Defect formation energy, maximum shift of a host atom and outward shift of the neighbours across indium vacancies in crystals that contain nitrogen

Let's look at 8 indium vacancies in crystals that contain nitrogen. We use UPET 0.3.1 with PET-OMat-S to calculate their defect formation energy, maximum shift of a host atom and outward shift of the neighbours, and the table sums them up.

```
crystal      crystal structure                                      defect  defect formation energy (eV)  max. shift of a host atom (Å)  mean outward shift of neighbours (Å)
AlIn2PN2                    Cm  In vacancy (site 3 of 4), cell of 35 atoms                          3.74                            1.2                                 -0.20
Al3In3P2N4                P3m1  In vacancy (site 2 of 3), cell of 35 atoms                         -0.51                            0.6                                 -0.41
Al2GaIn3N6                P31m                In vacancy, cell of 35 atoms                          5.76                            0.2                                  0.07
ScIn2N3                 Cmc2_1  In vacancy (site 1 of 2), cell of 23 atoms                          6.19                            0.2                                  0.20
GaIn3N4                  P-43m                In vacancy, cell of 31 atoms                          5.84                            0.2                                  0.20
Al3Ga3In2N8                 Pm  In vacancy (site 1 of 2), cell of 31 atoms                          5.23                            0.2                                  0.16
ScInN2                    P2/m  In vacancy (site 1 of 2), cell of 23 atoms                          4.24                            0.1                                  0.09
YSc2InN4                  R-3m                In vacancy, cell of 31 atoms                          4.52                            0.1                                  0.10
```

The In vacancy in ScIn2N3 has the highest defect formation energy in the table, 6.19 eV, and the In vacancy in Al3In3P2N4 has the lowest, -0.51 eV. Outward shift of the neighbours and defect formation energy tend to move together here: a larger outward shift of the neighbours usually comes with a higher defect formation energy. Not every pair follows it. The In vacancy in YSc2InN4 has an outward shift of the neighbours of 0.10 Å and the In vacancy in Al2GaIn3N6 one of 0.07 Å, but the defect formation energy of the In vacancy in YSc2InN4 is 4.52 eV, which is lower than the 5.76 eV of the In vacancy in Al2GaIn3N6. Averaging the defect formation energy over the 3 crystals that contain gallium gives 5.61 eV. Over the remaining crystals it gives 3.64 eV.